## Table of maximum gap near the Fermi level and maximum atomic spin moment for point defects in crystals that contain oxygen

The calculations used vdW-DF-cx as implemented in SIESTA. They were carried out for 10 point defects in crystals that contain oxygen. The table gives the resulting maximum gap near the Fermi level and maximum atomic spin moment. The crystal structures had been relaxed with r2SCAN before these calculations.

```
crystal	crystal structure	defect	max. gap near the Fermi level (eV)	max. spin moment of an atom (μB)
Mg2Zn5O7	R3m	Cu-doped, cell of 42 atoms	0.5	0.539
La2Si2O7	P2_1/m	25% Bi	2.6	0.273
Sc2Si2O7	C2/m	Pb-doped, cell of 33 atoms	3.2	0.253
SrTiO3	cubic perovskite	Ti vacancy, cell of 34 atoms	2.2	0.398
MgGeO3	R-3	Au-doped, cell of 40 atoms	1.7	0.484
Ta2O5	Cmmm	C-doped, cell of 28 atoms	0.5	1.395
GeO2	P4_2/mnm	N-doped, cell of 24 atoms	0.6	0.706
WSnO5	Pm	Ta-doped, cell of 28 atoms	1.7	0.163
SnO2	I4_1/amd	N-doped, cell of 30 atoms	1.2	0.885
LaAlO3	R-3c	12.5% Pb	2.3	0.273
```

Where the maximum gap near the Fermi level is larger, the maximum atomic spin moment is mostly smaller. La2Si2O7 with 25% Bi does not fit this pattern when set beside Ta-doped WSnO5. Its maximum gap near the Fermi level is larger, 2.6 eV against 1.7 eV. Its maximum atomic spin moment is larger, 0.273 μB against 0.163 μB. N-doped SnO2 and Cu-doped Mg2Zn5O7 likewise contradict the tendency. Of the two, N-doped SnO2 has the larger maximum gap near the Fermi level (1.2 eV versus 0.5 eV). The maximum atomic spin moment of N-doped SnO2 (0.885 μB) is still larger than that of Cu-doped Mg2Zn5O7 (0.539 μB).